Surface energy, electron affinity and ionisation energy of films with (100) faces that contain carbon

In this exercise we look at 10 films with (100) faces that contain carbon. For each one, the surface energy, electron affinity and ionisation energy were calculated with PBE, using GPAW 26.7.0.

```json
[
  {"crystal": "SnCO4(100)", "crystal structure": "I-4", "film": "9.7 Å", "surface energy (J/m²)": -0.32, "electron affinity (eV)": 6.22, "ionisation energy (eV)": 8.26},
  {"crystal": "NaLiC2(100)", "crystal structure": "Imm2", "film": "4.1 Å", "surface energy (J/m²)": 0.24, "electron affinity (eV)": 0.89, "ionisation energy (eV)": 4.66},
  {"crystal": "Na4ZrCO6(100)", "crystal structure": "C2", "film": "9.3 Å", "surface energy (J/m²)": 0.46, "electron affinity (eV)": 1.49, "ionisation energy (eV)": 4.35},
  {"crystal": "Si3Ge2C(100)", "crystal structure": "I-4m2", "film": "3.6 Å", "surface energy (J/m²)": 0.75, "electron affinity (eV)": 4.26, "ionisation energy (eV)": 4.29},
  {"crystal": "Si2GeSnC2(100)", "crystal structure": "I-4m2", "film": "3.5 Å", "surface energy (J/m²)": 0.75, "electron affinity (eV)": 3.71, "ionisation energy (eV)": 3.82},
  {"crystal": "CaSc2CO2(100)", "crystal structure": "I4/mmm", "film": "3.9 Å", "surface energy (J/m²)": 0.82, "electron affinity (eV)": 1.86, "ionisation energy (eV)": 2.37},
  {"crystal": "Si3GeC2(100)", "crystal structure": "C2", "film": "15.2 Å", "surface energy (J/m²)": 0.88, "electron affinity (eV)": 4.69, "ionisation energy (eV)": 4.71},
  {"crystal": "CaPbB4C4(100)", "crystal structure": "I422", "film": "5.4 Å", "surface energy (J/m²)": 1.91, "electron affinity (eV)": 3.86, "ionisation energy (eV)": 4.61},
  {"crystal": "Si2PbC3(100)", "crystal structure": "Imm2", "film": "9.8 Å", "surface energy (J/m²)": 1.97, "electron affinity (eV)": 4.85, "ionisation energy (eV)": 5.04},
  {"crystal": "Si2SnC3(100)", "crystal structure": "Imm2", "film": "8.1 Å", "surface energy (J/m²)": 2.32, "electron affinity (eV)": 4.85, "ionisation energy (eV)": 4.97}
]
```

In most rows, the ionisation energy is higher when the electron affinity is larger. This is a tendency rather than a strict rule. An exception appears with Si3Ge2C(100) and NaLiC2(100). Although Si3Ge2C(100) has the larger electron affinity (4.26 eV against 0.89 eV), its ionisation energy of 4.29 eV is lower than the 4.66 eV of NaLiC2(100). The 3 crystals that contain tin have a mean ionisation energy of 5.68 eV. For the others, the mean is 4.29 eV.